# Results for crystals that contain oxygen: band gaps

We calculated the band gaps of 10 crystals that contain oxygen with revPBE, using Quantum ESPRESSO 7.5. The results are collected in the table. The crystal structures had been relaxed with PBEsol before these calculations. The mean atomic mass needed no calculation beyond the formula.

```json
[
  {"crystal": "SiO2 (rutile)", "mean atomic mass (u)": 20.0, "band gap (eV)": 5.439},
  {"crystal": "TiSi3O8 (P3m1)", "mean atomic mass (u)": 21.7, "band gap (eV)": 4.339},
  {"crystal": "TiO2 (P6_222)", "mean atomic mass (u)": 26.6, "band gap (eV)": 3.489},
  {"crystal": "GeO2 (P4_2/mnm)", "mean atomic mass (u)": 34.9, "band gap (eV)": 1.752},
  {"crystal": "Sr2MnAlO6 (P4/mmm)", "mean atomic mass (u)": 35.3, "band gap (eV)": 0.000},
  {"crystal": "Sr2MnFeO6 (P4/mmm)", "mean atomic mass (u)": 38.2, "band gap (eV)": 0.000},
  {"crystal": "ZrO2 (P4_2/nmc)", "mean atomic mass (u)": 41.1, "band gap (eV)": 4.106},
  {"crystal": "SrRuO3 (Imma)", "mean atomic mass (u)": 47.3, "band gap (eV)": 0.000},
  {"crystal": "Ba3ZrPb2O9 (P4/mmm)", "mean atomic mass (u)": 70.8, "band gap (eV)": 0.000},
  {"crystal": "In2O (Pn-3m)", "mean atomic mass (u)": 81.9, "band gap (eV)": 0.000}
]
```

On the whole, the band gap tended to be smaller where the mean atomic mass was higher. ZrO2 and GeO2 went against the tendency. The mean atomic mass was higher for ZrO2 (41.1 u) than for GeO2 (34.9 u), while the band gap of ZrO2 (4.106 eV) was larger than that of GeO2 (1.752 eV). The mean band gap was 0.000 eV among the 3 crystals that contain strontium and 2.732 eV among the rest.